# Crystals of space group R3 that contain oxygen: Young's modulus and lattice parameter c

The table below lists 14 crystals of space group R3 that contain oxygen with their Young's modulus and lattice parameter c. All values were calculated with PBE in Quantum ESPRESSO.

```
crystal,Young's modulus (GPa),c (Å)
NaLiMgC2O6,73.84,17.1132
ZrHfCd2O6,106.74,14.8622
TiCd2SnO6,115.30,15.1209
LaScAlBiO6,136.28,13.9302
ScIn3O6,167.40,14.6926
ScGaIn2O6,174.98,14.4039
ScGa2InO6,182.07,13.9916
Mg2TiSnO6,191.44,14.1521
Ti2AlCuO6,199.41,13.6411
Sc2AlInO6,202.52,14.1553
ScGa3O6,206.43,13.8312
ScAl2BiO6,222.34,13.3926
Li2TaSbO6,241.81,13.8234
Al2GaInO6,245.41,13.7237
```

Crystals with a higher Young's modulus tend to have a smaller lattice parameter c, though not in every case. The tendency does not hold for Sc2AlInO6 and LaScAlBiO6. The Young's modulus of Sc2AlInO6 is 202.52 GPa and that of LaScAlBiO6 is 136.28 GPa, but the lattice parameter c of Sc2AlInO6 (14.1553 Å) is larger than that of LaScAlBiO6 (13.9302 Å). Among these crystals, Al2GaInO6 has the highest Young's modulus (245.41 GPa) and NaLiMgC2O6 the lowest (73.84 GPa).